Calculations with VASP at the rev-vdW-DF2 level supply the Fermi velocity and density of the 6 crystals of three elements assembled in the table.

<table>
<tr><th>crystal</th><th>structure</th><th>mean Fermi velocity (×10⁵ m/s)</th><th>density (g/cm³)</th></tr>
<tr><td>HgSbAs</td><td>R3m</td><td>6.3</td><td>7.6</td></tr>
<tr><td>BaSiN2</td><td>P-6m2</td><td>5.6</td><td>3.5</td></tr>
<tr><td>ZnGeS2</td><td>P4mm</td><td>4.9</td><td>4.0</td></tr>
<tr><td>CdTe2C</td><td>R3m</td><td>4.7</td><td>6.5</td></tr>
<tr><td>HgPbS2</td><td>Amm2</td><td>3.8</td><td>7.9</td></tr>
<tr><td>NbSiC2</td><td>R3m</td><td>3.0</td><td>4.7</td></tr>
</table>

No consistent connection between the Fermi velocity and the density emerges from these data. At one end of the range of densities stands HgPbS2 with 7.9 g/cm³, at the other BaSiN2 with 3.5 g/cm³.